Below are the density of states near the Fermi level and defect formation energy of 10 point defects in crystals that contain ruthenium. All values were calculated with PBEsol in GPAW.

| crystal | crystal structure | defect | DOS within 0.4 eV of the Fermi level (states/eV per atom) | defect formation energy (eV) |
|---|---|---|---|---|
| NbAl2Ru3 | Cmmm | B interstitial, cell of 25 atoms | 0.2 | 1.42 |
| RuSi | CsCl type | Si-on-Ru antisite, cell of 32 atoms | 0.3 | 2.63 |
| Al2Ru | P4/mmm | Ru vacancy, cell of 23 atoms | 0.4 | 1.90 |
| Al4CuRu | R-3m | Al-on-Ru antisite, cell of 24 atoms | 0.4 | 1.34 |
| Al6CuRu5 | Cmmm | Ru vacancy (site 2 of 3), cell of 23 atoms | 0.4 | 1.28 |
| PtRuO4 | Cmmm | Pt vacancy, cell of 23 atoms | 0.6 | 2.22 |
| RuO2 | P4_2/mnm | O interstitial, cell of 25 atoms | 0.6 | 4.63 |
| YRu3B2 | P6/mmm | Ru vacancy, cell of 35 atoms | 0.6 | 2.65 |
| Ru2Si | Pnma | Ru-on-Si antisite, cell of 24 atoms | 0.7 | 0.69 |
| Al4Ir2Ru2Mo | P3m1 | Ru-on-Ir antisite (next to 7 Al and 1 Ru), cell of 36 atoms | 0.7 | 1.15 |

No clear connection between the density of states near the Fermi level and the defect formation energy can be seen in this table. Taking the 5 crystals that contain aluminium separately, their mean defect formation energy is 1.42 eV, compared with 2.56 eV for the remaining crystals. The highest defect formation energy belongs to the O interstitial in RuO2, at 4.63 eV, while the Ru-on-Si antisite in Ru2Si has the lowest, at 0.69 eV. The defect energies are for neutral defects, with atoms exchanged with the pure elements.